**The volume per atom and lattice parameter c of crystals of space group I2_12_12_1 that contain oxygen**

This table covers 8 crystals of space group I2_12_12_1 that contain oxygen. Their volume per atom and lattice parameter c were obtained from calculations with MACE-MPA-0 in MACE 0.3.16. The mean atomic mass is given by the composition alone and requires no calculation of the crystal.

| crystal | volume per atom (Å³) | mean atomic mass (u) | c (Å) |
|---|---|---|---|
| InAgSeO | 21.61 | 79 | 10.7741 |
| ZnCdSeO | 19.46 | 68 | 10.9224 |
| LaZrNO2 | 14.46 | 55 | 8.2999 |
| Hf3SnO8 | 14.22 | 65 | 11.3451 |
| LaHfNO2 | 13.98 | 73 | 8.1585 |
| MgZnGeO4 | 12.63 | 32 | 7.2597 |
| LaTiNO2 | 12.53 | 47 | 7.8670 |
| MgZnSiO4 | 11.80 | 26 | 7.1709 |

The volume per atom is largest for InAgSeO, with 21.61 Å³, and smallest for MgZnSiO4, with 11.80 Å³. In most pairs of crystals, the one whose volume per atom is larger also has the higher mean atomic mass. One departure from the trend concerns LaZrNO2 and LaHfNO2. The volume per atom is 14.46 Å³ for LaZrNO2 and 13.98 Å³ for LaHfNO2, while the mean atomic mass is 55 u and 73 u respectively, so the mean atomic mass of LaZrNO2 is lower. The volume per atom follows no steady trend down the group in the series LaTiNO2 12.53 Å³, LaZrNO2 14.46 Å³, LaHfNO2 13.98 Å³.